## Calculated mean nearest-neighbour distance, density and formation energy for crystals of space group P-62m

The following mean nearest-neighbour distance, density and formation energy of 14 crystals of space group P-62m were calculated with the unnamed plane-wave code at the PBEsol level. The formula alone fixes the mean atomic mass, so this column is not a computed result.

\begin{tabular}{lrrrr}
\hline
crystal & mean atomic mass (u) & mean nearest-neighbour distance (Å) & density (g/cm³) & formation energy (eV/atom) \\
\hline
CaAgAs & 74.29 & 2.79 & 5.99 & -0.8131 \\
LaCdPd & 119.25 & 2.92 & 8.61 & -0.6705 \\
Ni2Si & 48.49 & 2.32 & 7.54 & -0.6190 \\
Ti6Ga2B & 48.61 & 2.51 & 5.42 & -0.4701 \\
Pd2Si & 80.31 & 2.46 & 9.62 & -0.7618 \\
Mg2Be9Ga & 16.62 & 2.29 & 2.49 & 0.3516 \\
YMgAu & 103.39 & 2.85 & 7.96 & -0.4449 \\
HfTiTe2 & 120.39 & 2.81 & 9.21 & -0.7161 \\
PtRu2 & 132.41 & 2.67 & 15.84 & 0.0563 \\
HfNb2Mo3N6 & 61.35 & 2.18 & 9.78 & -0.9594 \\
Mo6Si2Ge & 78.28 & 2.55 & 8.91 & -0.1993 \\
GdMgGa & 83.76 & 2.90 & 6.22 & -0.5092 \\
TaC & 96.48 & 2.16 & 13.47 & -0.1535 \\
Ti5V & 48.38 & 2.77 & 4.99 & 0.0748 \\
\hline
\end{tabular}

Among these crystals, the highest density belongs to PtRu2 and the lowest density to Mg2Be9Ga. Crystals with a higher density mostly have a higher mean atomic mass as well, though not without exception. Compare HfNb2Mo3N6 with YMgAu: the density is 9.78 g/cm³ against 7.96 g/cm³, while the mean atomic mass is 61.35 u against 103.39 u, so the mean atomic mass of HfNb2Mo3N6 is lower despite its higher density. The lower density of YMgAu compared with HfNb2Mo3N6 comes from looser packing, not from lighter atoms. The volume per atom is 21.58 Å³ against 10.41 Å³, which outweighs the heavier atoms of YMgAu. Pd2Si and LaCdPd likewise break the trend. The density of Pd2Si is higher, at 9.62 g/cm³ compared with 8.61 g/cm³, whereas its mean atomic mass is lower: 80.31 u against 119.25 u for LaCdPd. Density equals mean atomic mass over volume per atom. The atoms of LaCdPd are heavier than those of Pd2Si, but they occupy more room (23.00 Å³ against 13.87 Å³), so LaCdPd is the less dense crystal. The mean density is 4.71 g/cm³ for the 3 crystals that contain gallium and 9.27 g/cm³ for all others.